The table below lists the maximum shift of a host atom, density of states near the Fermi level and defect formation energy of 10 point defects in crystals that contain hafnium, all calculated with r2SCAN in VASP 6.6.1.

| crystal | crystal structure | defect | max. shift of a host atom (Å) | DOS within 0.4 eV of the Fermi level (states/eV per atom) | defect formation energy (eV) |
|---|---|---|---|---|---|
| HfMoN2 | P-6m2 | N vacancy (next to 3 Hf and 3 Mo), cell of 31 atoms | 0.200 | 0.36 | 1.30 |
| Hf4AlGaN2 | P-6m2 | Ga-on-Al antisite, cell of 32 atoms | 0.016 | 0.31 | −0.11 |
| HfTa2C3 | I4/mmm | Ta-on-Hf antisite, cell of 30 atoms | 0.029 | 0.28 | 0.87 |
| ZrHf4NbN6 | P3m1 | Nb-on-Hf antisite (site 3 of 4), cell of 36 atoms | 0.093 | 0.28 | 1.47 |
| HfTi2C3 | P-3m1 | Ti vacancy, cell of 23 atoms | 0.082 | 0.27 | 9.57 |
| HfTi3C2N2 | P4/mmm | Ti vacancy (next to 2 C and 4 N), cell of 31 atoms | 0.129 | 0.24 | 4.80 |
| Hf4CN3 | R-3m | Hf vacancy (next to 3 C and 3 N), cell of 31 atoms | 0.124 | 0.23 | 4.54 |
| HfC | rock salt | Hf interstitial, cell of 33 atoms | 0.457 | 0.20 | 10.49 |
| Hf2TiC3 | P-3m1 | N interstitial, cell of 25 atoms | 0.201 | 0.18 | 3.32 |
| Hf3TiC2N2 | R3m | Hf vacancy (site 1 of 3), cell of 31 atoms | 0.126 | 0.17 | 5.68 |

Crystals with a higher defect formation energy tend to have a lower density of states near the Fermi level, although the trend is not strict. One exception is worth pointing out: the Ti vacancy in HfTi2C3 has a higher defect formation energy than the N interstitial in Hf2TiC3 (9.57 eV against 3.32 eV), but its density of states near the Fermi level is higher, 0.27 states/eV per atom compared with 0.18 states/eV per atom. Averaged over the 7 crystals that contain carbon, the density of states near the Fermi level is 0.22 states/eV per atom. For the remaining crystals the average is 0.32 states/eV per atom. The density of states near the Fermi level is highest for the N vacancy in HfMoN2 (0.36 states/eV per atom) and lowest for the Hf vacancy in Hf3TiC2N2 (0.17 states/eV per atom). The defect energies in this report are for neutral defects, with atoms exchanged with the pure elements.